Computed gap between filled and empty levels and maximum atomic spin moment of selected point defects in crystals that contain silicon

This table contains 13 point defects in crystals that contain silicon together with their gap between filled and empty levels and maximum atomic spin moment, each calculated with HSE03 as implemented in VASP. Structural relaxation was carried out beforehand with PBE.

```
crystal    crystal structure                                      defect  gap between filled and empty levels (eV)  max. spin moment of an atom (μB)
Si2GeO6                   C2                                      25% Al                                      0.00                              0.24
HfSiGe2O8                 P2  Ge vacancy (site 1 of 2), cell of 23 atoms                                      0.58                              0.69
SiGeO4                    Cc                                      25% Al                                      0.28                              0.29
TiSiO4                  Cmmm                Ti vacancy, cell of 23 atoms                                      0.00                              0.65
Si3Ge3N8                  R3                Si vacancy, cell of 27 atoms                                      1.23                              0.57
SiO2                      C2                   H-doped, cell of 24 atoms                                      1.68                              0.21
Si2GeN4               P2_1/m  Si vacancy (site 1 of 2), cell of 27 atoms                                      0.00                              0.80
TiSi2O6                   C2                                     16.7% P                                      1.73                              0.37
BaSi2                   Pnma                  Ga-doped, cell of 24 atoms                                      0.26                              0.09
ZnSiN2                   R3m                   C-doped, cell of 28 atoms                                      0.00                              0.25
BaSi6N8                 Imm2                   C-doped, cell of 30 atoms                                      1.73                              0.36
Si5GeN8                  I-4  Si vacancy (site 2 of 2), cell of 27 atoms                                      1.11                              0.51
Si3N4                  I-43d                 N vacancy, cell of 27 atoms                                      0.00                              0.10
```

Within this table, the gap between filled and empty levels cannot be inferred from the maximum atomic spin moment. The two show no clear trend.